Computed band gap, density of states near the Fermi level, mean nearest-neighbour distance and surface energy for films that contain arsenic

Below are 10 films that contain arsenic with their band gap, density of states near the Fermi level, mean nearest-neighbour distance and surface energy, each calculated with LDA using VASP 6.6.1.

| crystal | crystal structure | film | band gap (eV) | DOS within 0.2 eV of the Fermi level (states/eV per atom) | mean nearest-neighbour distance (Å) | surface energy (J/m²) |
|---|---|---|---|---|---|---|
| Nb2AsP(010) | Imm2 | 6.8 Å | 0.000 | 0.6 | 2.48 | 2.80 |
| ZrAs2(010) | Pnma | 5.5 Å | 0.000 | 0.5 | 2.67 | 1.56 |
| InPd2As(100) | Pmn2_1 | 3.5 Å | 0.000 | 0.7 | 2.48 | 1.09 |
| TaNbAsP(100) | Imm2 | 8.3 Å | 0.000 | 0.7 | 2.47 | 2.87 |
| RbKRe4As4(010) | C2/m | 5.9 Å | 0.000 | 1.0 | 2.65 | 1.58 |
| Al2GaAsN2(100) | I-4m2 | 8.4 Å | 0.000 | 0.1 | 1.97 | 1.02 |
| AlCoNiAs(010) | Pmc2_1 | 5.7 Å | 0.000 | 0.7 | 2.27 | 2.42 |
| GaInSbAs(11-20) | R3m | 6.4 Å | 0.000 | 0.1 | 2.55 | 0.53 |
| PdAs2(001) | Pa-3 | 8.9 Å | 0.000 | 0.4 | 2.42 | 1.08 |
| SbAs(11-20) | R3m | 4.0 Å | 0.000 | 0.3 | 2.68 | 0.45 |

As a rule, the density of states near the Fermi level is higher where the surface energy is higher, with some exceptions. Compare Nb2AsP(010) and InPd2As(100). The surface energy is higher for Nb2AsP(010) (2.80 J/m² against 1.09 J/m²), but the density of states near the Fermi level of Nb2AsP(010) is lower (0.6 states/eV per atom against 0.7 states/eV per atom), contrary to the trend.